The following table gathers 11 films with (100) faces, together with their electron affinity, band gap and ionisation energy as calculated at the PBEsol+D3 level in GPAW. All calculations start from structures that were relaxed with PBEsol in a previous step.

```
crystal         crystal structure    film  electron affinity (eV)  band gap (eV)  ionisation energy (eV)
SiGeO4(100)               P-42_1m   4.3 Å                     5.5          3.212                     8.7
SnO2(100)                P4_2/mnm  11.9 Å                     6.6          1.305                     7.9
Ga2O3(100)                   C2/m   6.0 Å                     4.9          2.234                     7.1
GaInO3(100)                  C2/m  19.1 Å                     5.2          1.612                     6.8
AlGaS3(100)                  C2/m  15.1 Å                     5.4          0.887                     6.3
ZnGeN2(100)                Pna2_1   8.2 Å                     4.4          1.202                     5.6
AlGaInN3(100)                P2_1   9.8 Å                     4.1          1.378                     5.5
Ga3AsP2(100)                 Imm2   3.9 Å                     3.6          1.763                     5.4
In2SeS(100)                Pmn2_1   8.1 Å                     4.4          0.885                     5.3
AlGaInAs3(100)               Imm2   4.1 Å                     3.8          1.440                     5.2
Al3Sb2P(100)                 Imm2  10.5 Å                     4.5          0.600                     5.1
```

As a rule, though not without exceptions, the crystals whose electron affinity is larger are also those whose ionisation energy is higher. Contrary to this tendency, Al3Sb2P(100) has a larger electron affinity than AlGaInN3(100) (4.5 eV against 4.1 eV), while its ionisation energy is lower (5.1 eV against 5.5 eV). Another counterexample is found in AlGaS3(100) and Ga2O3(100), since AlGaS3(100) has the larger electron affinity of the two (5.4 eV, compared with 4.9 eV for Ga2O3(100)) and yet its ionisation energy, 6.3 eV, is lower than the 7.1 eV of Ga2O3(100).